**Crystals that contain sulfur: band gap and effective electron mass**

This page collects the calculated band gap and effective electron mass of 7 crystals that contain sulfur, obtained with r2SCAN in VASP. Structures come from an earlier relaxation with PBE. The mean atomic mass column is derived from the formula, not computed.

```
crystal     structure  mean atomic mass (u)  band gap (eV)  electron mass (mₑ)
Cd2Hg2SeS3       Pmm2                 100.1           0.30                0.05
Cd6TeSe2S3       P31m                  88.0           0.95                0.12
NaLaHf2S6        Amm2                  71.1           1.19                0.48
CdPbS2            R3m                  95.9           1.37                0.73
AgSbS2           C2/c                  73.4           1.58                0.61
Cd3PbS4           R3m                  84.1           1.67                0.31
Sr2SO            R-3m                  55.8           2.87                0.47
```

Where the band gap is larger, the mean atomic mass is usually lower. Cd3PbS4 goes against this: its band gap is larger than that of NaLaHf2S6 (1.67 eV against 1.19 eV), yet its mean atomic mass is higher (84.1 u against 71.1 u). Sr2SO tops the table in band gap with 2.87 eV, while Cd2Hg2SeS3 is at the bottom with 0.30 eV. The band gap averages 1.07 eV among the 4 crystals that contain cadmium and 1.88 eV among the rest.